Results for crystals that contain nickel: bulk modulus, shear modulus and elastic constant C13

The following table summarises bulk modulus, shear modulus and elastic constant C13 for 8 crystals that contain nickel. The values were computed in LAMMPS 22 Jul 2025 at the EAM level.

| crystal | structure | bulk modulus (GPa) | shear modulus (GPa) | C13 (GPa) |
|---|---|---|---|---|
| Fe5Co4Ni | P4/mmm | 174.42 | 62.7 | 160.10 |
| CoNiCuPt | P4mm | 166.83 | 56.6 | 149.72 |
| Fe6CoNi | P4/mmm | 169.41 | 69.3 | 147.88 |
| Ni6Pt | R-3m | 178.80 | 72.0 | 110.30 |
| NiPd | P3m1 | 156.38 | 50.9 | 106.59 |
| CoNiPd | P3m1 | 160.23 | 55.8 | 104.68 |
| Fe2Co2Ni2PdPt | R3m | 163.23 | 50.9 | 104.16 |
| CoNiCu2 | P3m1 | 142.11 | 60.4 | 71.76 |

The bulk modulus and the shear modulus tend to rise together, with a higher bulk modulus usually accompanied by a higher shear modulus. One departure from this is found for Fe2Co2Ni2PdPt compared with CoNiCu2. The bulk modulus is higher for Fe2Co2Ni2PdPt (163.23 GPa against 142.11 GPa), but the shear modulus is lower (50.9 GPa against 60.4 GPa).